With UPET, the shear modulus and maximum zone-centre phonon frequency without LO shift were computed at the PET-MAD-S 1.6 level for 12 crystals that contain niobium, which are collected in the following table.

```
crystal     structure  shear modulus (GPa)  max. phonon at Γ, no LO shift (cm⁻¹)
YNbSi2         Pmn2_1                78.29                                 388.0
Ta3Nb3AsP5         Cm                99.34                                 387.4
Zr4Nb3N7         C2/m               112.72                                 542.8
TiNbB            P3m1                60.48                                 583.0
Zr2TiNbN4        Cmmm               123.91                                 556.5
NbRu11            R32               125.98                                 229.3
NbWC              R3m                81.41                                 626.4
NbWC           P4/nmm               132.61                                 693.6
Nb2MoN3          Cmcm               161.72                                 637.6
NbInSi2O8       I-4m2                97.44                                1026.1
NbVCO            P3m1                84.61                                 634.1
NbWCO            Pmma                84.91                                 841.1
```

- In this table, the shear modulus does not follow the maximum zone-centre phonon frequency without LO shift in any clear way.
- The maximum zone-centre phonon frequency without LO shift ranges from 229.3 cm⁻¹ for NbRu11 to 1026.1 cm⁻¹ for NbInSi2O8.
- The 3 crystals that contain oxygen have a mean maximum zone-centre phonon frequency without LO shift of 833.8 cm⁻¹, the remaining ones a mean of 516.1 cm⁻¹.

The ability to make all of these crystals is not demonstrated by the calculations. Some exist only on paper.